Below are calculated densities of states at the Fermi level for 6 crystals of two elements. The calculations used rev-vdW-DF2 and ran in VASP. The atom positions and cell shapes come from an earlier relaxation with PBE+D3(BJ). The mean atomic mass is not a calculated result. It follows directly from each formula.

| crystal | DOS at the Fermi level (states/eV per atom) | mean atomic mass (u) |
|---|---|---|
| NbS2 (R3m) | 0.9 | 52.34 |
| TaS2 (R3m) | 0.8 | 81.69 |
| InS (P6_3/mmc) | 0.5 | 73.44 |
| InS (NiAs type) | 0.3 | 73.44 |
| In2Te3 (C2/m) | 0.3 | 122.49 |
| In2Te3 (R-3m) | 0.2 | 122.49 |

The density of states at the Fermi level and the mean atomic mass tend to move in opposite directions. Where the density of states at the Fermi level is higher, the mean atomic mass is usually lower. TaS2 and InS (NiAs type) go against the trend. The density of states at the Fermi level is 0.8 states/eV per atom for TaS2 and 0.3 states/eV per atom for InS (NiAs type). But the mean atomic mass is 81.69 u for TaS2 and 73.44 u for InS (NiAs type), so it is higher for TaS2. The density of states at the Fermi level ranges from 0.2 states/eV per atom for In2Te3 (R-3m) up to 0.9 states/eV per atom for NbS2.